This table covers 8 crystals that contain chlorine. Its columns give the volume per atom and isotopically pure lattice thermal conductivity at 300 K, computed with PET-OMAD-S+D3(BJ) using UPET.

\begin{tabular}{lrrr}
\hline
crystal & structure & volume per atom (Å³) & lattice thermal conductivity at 300 K, single isotopes (W/(m K)) \\
\hline
BaCl2 & fluorite & 30.7 & 3.41 \\
SrCl2 & fluorite & 26.5 & 3.45 \\
Na2BrCl & P4/mmm & 22.8 & 3.58 \\
Na2BrCl & P4/nmm & 22.8 & 3.03 \\
BaClF & P4/nmm & 21.9 & 3.53 \\
NaCl & rock salt & 20.8 & 7.41 \\
SrClF & P4/nmm & 18.6 & 3.82 \\
CaClF & P4/nmm & 16.1 & 4.41 \\
\hline
\end{tabular}

Put the isotopically pure lattice thermal conductivity at 300 K next to the volume per atom. Where the isotopically pure lattice thermal conductivity at 300 K is higher, the volume per atom is mostly smaller. Not every pair follows this. For SrCl2, the isotopically pure lattice thermal conductivity at 300 K is 3.45 W/(m K), above the 3.03 W/(m K) of Na2BrCl (P4/nmm). But the volume per atom of SrCl2 is 26.5 Å³, which is larger than the 22.8 Å³ of Na2BrCl (P4/nmm). In the table, NaCl has the highest isotopically pure lattice thermal conductivity at 300 K. That value is 7.41 W/(m K). At the other end sits Na2BrCl (P4/nmm), with 3.03 W/(m K).